# Table of band gap, ionisation energy and electron affinity, films with (110) faces

For 10 films with (110) faces, band gap, ionisation energy and electron affinity were computed. The method was LDA, and the program was Quantum ESPRESSO 7.5. The table shows the results. The crystal structures were relaxed beforehand with r2SCAN, a different method.

```
crystal       crystal structure    film  band gap (eV)  ionisation energy (eV)  electron affinity (eV)
CdSe(110)           zinc blende   8.8 Å          1.202                   5.905                   4.702
SiO2(110)                C222_1  13.1 Å          2.022                   7.147                   5.125
In2SbAs(110)              I-42d  13.4 Å          0.396                   4.865                   4.469
SnO2(110)                rutile  13.5 Å          0.886                   7.839                   6.953
Ba2S3(110)               I4_1md   8.3 Å          2.021                   4.624                   2.603
MgTe2(110)                 Pa-3  12.4 Å          0.886                   5.011                   4.125
Na2PtH6(110)              Fm-3m   5.1 Å          3.947                   6.221                   2.274
ZnO(110)            zinc blende  11.3 Å          1.073                   6.291                   5.218
GeO2(110)                 I-42d   9.0 Å          2.266                   8.369                   6.103
BP(110)             zinc blende  14.4 Å          0.257                   5.686                   5.429
```

SnO2(110) has the largest electron affinity in the table, 6.953 eV. The smallest electron affinity belongs to Na2PtH6(110), with 2.274 eV. A higher ionisation energy mostly goes with a larger electron affinity. Compare Na2PtH6(110) and In2SbAs(110). For Na2PtH6(110), the ionisation energy is 6.221 eV, for In2SbAs(110) it is 4.865 eV. So the ionisation energy of Na2PtH6(110) is higher. But the electron affinity of Na2PtH6(110), 2.274 eV, is smaller than that of In2SbAs(110), 4.469 eV. SiO2(110) and BP(110) likewise do not follow the tendency. For SiO2(110), the ionisation energy is 7.147 eV. For BP(110), it is 5.686 eV. The electron affinity is 5.125 eV for SiO2(110) and 5.429 eV for BP(110). So SiO2(110) has the higher ionisation energy, but its electron affinity is smaller. Na2PtH6(110) and ZnO(110) have nearly the same ionisation energy, 6.221 eV and 6.291 eV. Their electron affinity differs clearly: 2.274 eV against 5.218 eV. The crystals that contain oxygen number 4. Their electron affinity is 5.850 eV on average, against 3.934 eV for the others.